### Density of states near the Fermi level, distance to the site's neighbours and change in volume per atom across point defects in crystals that contain carbon

For 6 point defects in crystals that contain carbon we calculated the density of states near the Fermi level, distance to the site's neighbours and change in volume per atom with r2SCAN+D3(BJ) in VASP 6.6.1, and the results are gathered in the table below.

```
crystal    crystal structure                      defect  DOS within 0.4 eV of the Fermi level (states/eV per atom)  mean distance to neighbours (Å)  change in volume (%)
Nb2CS2                  R-3m   P-doped, cell of 35 atoms                                                       0.28                           2.5097                -0.373
YCI                     C2/m                    12.5% Sc                                                       0.26                           2.5020                -1.248
As2TeC2                P-3m1  Se-doped, cell of 35 atoms                                                       0.23                           2.3880                -0.883
Si3GeSnC3               P3m1                     16.7% N                                                       0.16                           2.0522                 0.814
Si2GeC                 P-4m2                      25% Ga                                                       0.11                           2.1401                 0.778
Ge6SnC                  P3m1  Sb-doped, cell of 32 atoms                                                       0.10                           2.3712                 0.586
```

There is a general tendency for the density of states near the Fermi level to be higher in crystals whose distance to the site's neighbours is larger, with some exceptions. One exception to this is Sb-doped Ge6SnC, which has a larger distance to the site's neighbours than Si3GeSnC3 with 16.7% N (2.3712 Å against 2.0522 Å), yet its density of states near the Fermi level of 0.10 states/eV per atom is lower than the 0.16 states/eV per atom of Si3GeSnC3 with 16.7% N. The 3 crystals that contain germanium have a mean density of states near the Fermi level of 0.12 states/eV per atom, while the others average 0.26 states/eV per atom.